Table 1 lists the change in volume per atom and density of states near the Fermi level of 11 point defects in crystals that contain platinum, calculated at the rev-vdW-DF2 level with VASP.

| crystal | crystal structure | defect | change in volume (%) | DOS within 0.4 eV of the Fermi level (states/eV per atom) |
|---|---|---|---|---|
| Pt2TeSe3 | P3m1 | 16.7% I | 4.6 | 0.42 |
| Pt2SnSe6 | P-3m1 | 25% In | 1.8 | 0.32 |
| Pt3Te2Se4 | P3m1 | In-doped, cell of 36 atoms | 1.6 | 0.30 |
| TiPtS4 | P-3m1 | Cl-doped, cell of 24 atoms | 1.5 | 0.34 |
| Pt3Se4S2 | P3m1 | Sb-doped, cell of 36 atoms | 1.3 | 0.25 |
| PtSe2 | CdI2 type | Cr-doped, +1.5% biaxial strain in the (0001) plane, cell of 27 atoms | 0.8 | 0.26 |
| Pt2Se3S | Pm | Ga-doped, cell of 24 atoms | 0.7 | 0.22 |
| Pt4Se7S | Pm | 7.14% As | -0.9 | 0.25 |
| TiPtSe2S2 | P-3m1 | V-doped, cell of 24 atoms | -1.6 | 0.41 |
| HfPtSe4 | P-3m1 | P-doped, cell of 24 atoms | -1.8 | 0.23 |
| PtPBr | P3m1 | Ge-doped, cell of 27 atoms | -2.5 | 0.21 |

There is a clear tendency for the change in volume per atom to be larger in crystals whose density of states near the Fermi level is higher. For V-doped TiPtSe2S2 and Sb-doped Pt3Se4S2, the trend does not hold: the density of states near the Fermi level is 0.41 states/eV per atom for V-doped TiPtSe2S2 and 0.25 states/eV per atom for Sb-doped Pt3Se4S2, whereas the change in volume per atom is -1.6 % and 1.3 %, respectively, so the change in volume per atom of V-doped TiPtSe2S2 is smaller.